The mean nearest-neighbour distance and band gap of single layers

Here the calculated mean nearest-neighbour distance and band gap are shown for 13 single layers. The values come from PBE+D3(BJ) calculations carried out in VASP 6.6.1.

\begin{tabular}{lrr}
\hline
crystal & mean nearest-neighbour distance (Å) & band gap (eV) \\
\hline
BeSiCS & 1.89 & 0.402 \\
ScGaO3 & 1.90 & 1.298 \\
Pt4SeS7 & 2.40 & 1.695 \\
Si & 2.24 & 0.000 \\
Nb2SnS6 & 2.51 & 0.000 \\
Hf2BrN2Cl & 2.34 & 2.197 \\
VMo2Se2S4 & 2.40 & 0.000 \\
ZrTiPTe2 & 2.64 & 0.000 \\
LiBiCl4 & 2.64 & 2.924 \\
Hf4Te4SeS3 & 2.66 & 0.000 \\
Bi2Te3 & 3.09 & 1.062 \\
NbI2O & 2.35 & 0.806 \\
TaNbSe2S2 & 2.50 & 0.000 \\
\hline
\end{tabular}

The mean nearest-neighbour distance ranges from 1.89 Å for BeSiCS to 3.09 Å for Bi2Te3. The values in the table do not show any clear tendency linking the band gap with the mean nearest-neighbour distance.